For 6 crystals of space group P-62m I calculated the maximum zone-centre phonon frequency without LO shift and lattice parameter c with PBE, using SIESTA 5.4.2. The results are in the table below.

```
crystal	max. phonon at Γ, no LO shift (cm⁻¹)	c (Å)
Sc3Te3N	627	3.872
Lu3Te3N	639	3.994
Y3Te3N	609	4.070
CaInAs	155	4.301
CaAgAs	230	4.318
Rb5CuSe3	175	5.104
```

Crystals with a larger lattice parameter c mostly have a lower maximum zone-centre phonon frequency without LO shift, though not in every case. Lu3Te3N does not fit the trend. Compared with Sc3Te3N, its lattice parameter c is larger (3.994 Å against 3.872 Å), while its maximum zone-centre phonon frequency without LO shift is higher (639 cm⁻¹ against 627 cm⁻¹). Maximum zone-centre phonon frequency without LO shift ranges from 155 cm⁻¹ for CaInAs up to 639 cm⁻¹ for Lu3Te3N. The 3 crystals that contain tellurium have a mean maximum zone-centre phonon frequency without LO shift of 625 cm⁻¹. The others average 187 cm⁻¹.